Here are 10 films with (001) faces, with their net spin moment per atom and surface energy as calculated with PBEsol using VASP.

| crystal | crystal structure | film | net moment per atom (μB) | surface energy (J/m²) |
|---|---|---|---|---|
| CrB(001) | Cmcm | 11.6 Å | 0.15 | 4.32 |
| Co6Ru(001) | C2/m | 16.4 Å | 1.23 | 3.14 |
| Fe(001) | bcc | 8.4 Å | 2.51 | 3.05 |
| FeCo(001) | Imma | 4.0 Å | 2.24 | 2.51 |
| NiCu(001) | P4/nmm | 21.1 Å | 0.18 | 1.83 |
| MnAs(001) | Pnma | 6.0 Å | 1.19 | 1.57 |
| NiAu(001) | C2/m | 8.6 Å | 0.21 | 1.56 |
| Al3Fe2(001) | I4/mmm | 14.2 Å | 0.00 | 1.27 |
| HfVO4(001) | P2_1/c | 5.1 Å | 0.17 | 1.12 |
| CrF2(001) | P2_1/c | 4.7 Å | 1.33 | 0.77 |

Fe(001) tops the list for net spin moment per atom with 2.51 μB, while Al3Fe2(001) comes last with 0.00 μB. Knowing the net spin moment per atom of a crystal here says little about its surface energy. Among the 3 crystals that contain iron, the mean net spin moment per atom is 1.58 μB. For all the others it is 0.64 μB.